For 6 crystals of space group Pm-3, the lattice parameter a and degree of spin polarisation near the Fermi level were calculated with PBE in GPAW. The results are listed in the table below.

| crystal | a (Å) | degree of spin polarisation (%) |
|---|---|---|
| V6AlIn | 4.898 | 16.55 |
| V6GaPb | 4.921 | 26.78 |
| Mn6AlSi | 4.488 | 33.36 |
| V6GaSi | 4.754 | 11.45 |
| Ti6GaPb | 5.192 | 8.66 |
| Mn6AlIn | 4.642 | 35.06 |

Sorted by degree of spin polarisation near the Fermi level, the crystals fall roughly into the reverse order by lattice parameter a. A higher degree of spin polarisation near the Fermi level usually comes with a smaller lattice parameter a. Compare V6GaPb (degree of spin polarisation near the Fermi level 26.78 %, lattice parameter a 4.921 Å) with V6GaSi (degree of spin polarisation near the Fermi level 11.45 %, lattice parameter a 4.754 Å). The degree of spin polarisation near the Fermi level is higher for V6GaPb, but the lattice parameter a is larger, contrary to the tendency. The degree of spin polarisation near the Fermi level is highest for Mn6AlIn (35.06 %) and lowest for Ti6GaPb (8.66 %).